Calculated mean nearest-neighbour distance and formation energy for crystals that contain zinc

The table lists 13 crystals that contain zinc with their mean nearest-neighbour distance and formation energy. All values were calculated with SevenNet-l3i5 in SevenNet 0.13.0.

| crystal | mean nearest-neighbour distance (Å) | formation energy (eV/atom) |
|---|---|---|
| MgZnSi2N4 (P2_1) | 1.832 | -1.02 |
| Mg5ZnO6 (R3) | 1.993 | -2.43 |
| MgZn3O4 (P-43m) | 1.994 | -1.73 |
| BaZnO2 (R-3m) | 2.013 | -1.94 |
| Zn2CdO3 (P3m1) | 2.025 | -1.25 |
| Zn2SnO3 (Cm) | 2.039 | -1.23 |
| ZnFe3C (Pm-3m) | 2.043 | -0.07 |
| ZnSnN2 (P2_1/c) | 2.055 | 0.06 |
| Zn2CdS3 (Cmc2_1) | 2.397 | -0.75 |
| Zn2Cd3Se2S3 (R3m) | 2.470 | -0.68 |
| MgZnPI (Pm) | 2.487 | -0.56 |
| Zn4CdSe5 (I-4m2) | 2.510 | -0.69 |
| Na6ZnAlSn (C2/m) | 2.971 | -0.05 |

On the whole, a crystal with a larger mean nearest-neighbour distance also has a higher formation energy. This is a tendency, not a law. Zn4CdSe5 and ZnSnN2 break the pattern. With 2.510 Å against 2.055 Å, Zn4CdSe5 has the larger mean nearest-neighbour distance. Its formation energy of -0.69 eV/atom is lower than the 0.06 eV/atom of ZnSnN2.